This entry collects the volume per atom, effective electron mass and density of 7 crystals that contain copper. The values are results of PBE calculations performed with VASP. It should be understood that the mean atomic mass follows from the formula and is not a calculated result. Volumes calculated with PBE are generally a little larger than measured values, so the resulting densities are slightly too low.

\begin{tabular}{lrrrrr}
\hline
crystal & structure & mean atomic mass (u) & volume per atom (Å³) & electron mass (mₑ) & density (g/cm³) \\
\hline
ScGaCu2O4 & P-3m1 & 38 & 12.298 & 0.5 & 5.2 \\
AlGaCu2Se4 & I-4 & 67 & 22.487 & 0.1 & 5.0 \\
AlCuSe2 & I-42d & 62 & 22.281 & 0.1 & 4.6 \\
NbCu3SeS3 & R3m & 57 & 21.792 & 1.2 & 4.4 \\
Cs4Cu6Te5 & P31m & 103 & 41.238 & 0.5 & 4.2 \\
CsCu3S2 & P-3m1 & 65 & 28.576 & 0.5 & 3.8 \\
Rb5CuSe3 & P-62m & 81 & 41.445 & 0.2 & 3.2 \\
\hline
\end{tabular}

In general, a higher density is accompanied by a smaller volume per atom, though the relation is not strict. An exception is found in AlGaCu2Se4 and NbCu3SeS3. The density of AlGaCu2Se4 is higher (5.0 g/cm³ against 4.4 g/cm³), but its volume per atom, at 22.487 Å³, is larger than that of NbCu3SeS3, at 21.792 Å³. The higher density of AlGaCu2Se4 compared with NbCu3SeS3 follows from its mean atomic mass. At 67 u against 57 u, this outweighs the larger volume per atom of AlGaCu2Se4.